This memo reports the mean nearest-neighbour distance and surface energy of 12 films with (010) faces. All values were calculated with MACE-MPA-0 using MACE.

| crystal | crystal structure | film | mean nearest-neighbour distance (Å) | surface energy (J/m²) |
|---|---|---|---|---|
| YNiC2(010) | Amm2 | 6.7 Å | 1.82 | 2.159 |
| ScInN2(010) | C2/m | 4.8 Å | 2.16 | 2.001 |
| ZrNbZn2(010) | Amm2 | 7.9 Å | 2.65 | 1.512 |
| ZrHfO4(010) | Pc | 15.1 Å | 2.09 | 1.505 |
| ScIn2Cu3O6(010) | C2/m | 4.9 Å | 1.90 | 0.917 |
| Ge2PNO(010) | Cc | 12.4 Å | 1.91 | 0.705 |
| Al3BP4(010) | Cm | 5.6 Å | 2.15 | 0.601 |
| Fe3Se4(010) | C2/m | 6.8 Å | 2.29 | 0.479 |
| AuPdSn8(010) | C222 | 11.8 Å | 2.82 | 0.346 |
| InBi(010) | Immm | 12.4 Å | 3.10 | 0.190 |
| Cd2Hg3Te3Se2(010) | Cm | 4.6 Å | 2.69 | 0.105 |
| CuSe2(010) | Pnnm | 15.6 Å | 2.42 | 0.100 |

A tendency is apparent: where the surface energy is higher, the mean nearest-neighbour distance is usually smaller. The tendency is not followed by ZrNbZn2(010) and Al3BP4(010). Here ZrNbZn2(010) has the higher surface energy, 1.512 J/m² compared with 0.601 J/m², while its mean nearest-neighbour distance of 2.65 Å is larger than the value of 2.15 Å for Al3BP4(010). Of the crystals in the table, InBi(010) has the largest mean nearest-neighbour distance, at 3.10 Å, and YNiC2(010) has the smallest, at 1.82 Å.